This table holds calculated elastic constant C12, maximum zone-centre phonon frequency without LO shift, mean nearest-neighbour distance and elastic constant C33 for 12 crystals of space group P4/mmm. The calculations used PET-MAD-S 1.6 as implemented in UPET.

| crystal | C12 (GPa) | max. phonon at Γ, no LO shift (cm⁻¹) | mean nearest-neighbour distance (Å) | C33 (GPa) |
|---|---|---|---|---|
| Cs2GeSnI6 | 6 | 122.29 | 3.25 | 38.54 |
| InAu2Pd | 115 | 154.74 | 2.85 | 134.90 |
| Hg3PtTeSe3 | 40 | 171.32 | 2.84 | 120.52 |
| Zr2TiIn | 44 | 203.99 | 3.07 | 125.44 |
| YSc2As3 | 59 | 257.60 | 2.76 | 189.46 |
| TiAl2Ag | 40 | 280.42 | 2.81 | 94.05 |
| LaYNi2Se6 | 385 | 283.57 | 2.53 | 109.24 |
| NaBr2Cl | 9 | 286.77 | 2.56 | 59.45 |
| AlIr2W | 84 | 344.98 | 2.64 | 349.79 |
| Al5PtW2 | 164 | 358.56 | 2.73 | 285.93 |
| K2ZrWO6 | 91 | 858.74 | 2.13 | 278.97 |
| IrWO6 | 254 | 979.60 | 1.88 | 567.95 |

A higher elastic constant C12 mostly goes with a higher elastic constant C33 in this table. Compare LaYNi2Se6 and AlIr2W: elastic constant C12 385 GPa against 84 GPa, elastic constant C33 109.24 GPa against 349.79 GPa. Despite the higher elastic constant C12, LaYNi2Se6 has the lower elastic constant C33. Of all entries, LaYNi2Se6 shows the highest elastic constant C12 (385 GPa) and Cs2GeSnI6 the lowest elastic constant C12 (6 GPa).